Using VASP at the HSE06+D3 level, we calculated the gap between filled and empty levels, distance to the site's neighbours and change in volume per atom of 8 point defects in crystals that contain sulfur. The results are tabulated below.

| crystal | crystal structure | defect | gap between filled and empty levels (eV) | mean distance to neighbours (Å) | change in volume (%) |
|---|---|---|---|---|---|
| Sb2S3 | Pnma | Se-doped, cell of 40 atoms | 1.810 | 2.649 | 0.8 |
| SiS2 | CdI2 type | 2.08% Se | 2.160 | 2.409 | 0.5 |
| P2S7 | P-1 | Sb-doped, cell of 36 atoms | 1.699 | 2.489 | 1.7 |
| Sb2AsS2 | C2/m | In-doped, cell of 30 atoms | 1.018 | 2.573 | 0.7 |
| HgS | P3_221 | 8.33% Cd | 2.267 | 2.493 | -2.7 |
| SnS2 | P6_3mc | 25% Se | 1.134 | 2.511 | -1.6 |
| GaS | R-3m | 7.14% Al | 2.570 | 2.338 | -0.1 |
| Bi2Te2S | R-3m | Si-doped, cell of 35 atoms | 0.454 | 2.966 | -1.1 |

Of the crystals listed, GaS with 7.14% Al has the largest gap between filled and empty levels (2.570 eV) and Si-doped Bi2Te2S the smallest (0.454 eV). On the whole, the distance to the site's neighbours tends to fall as the gap between filled and empty levels rises. Se-doped Sb2S3 and SnS2 with 25% Se go against this tendency. Se-doped Sb2S3 has the larger gap between filled and empty levels (1.810 eV against 1.134 eV), yet its distance to the site's neighbours is larger (2.649 Å against 2.511 Å).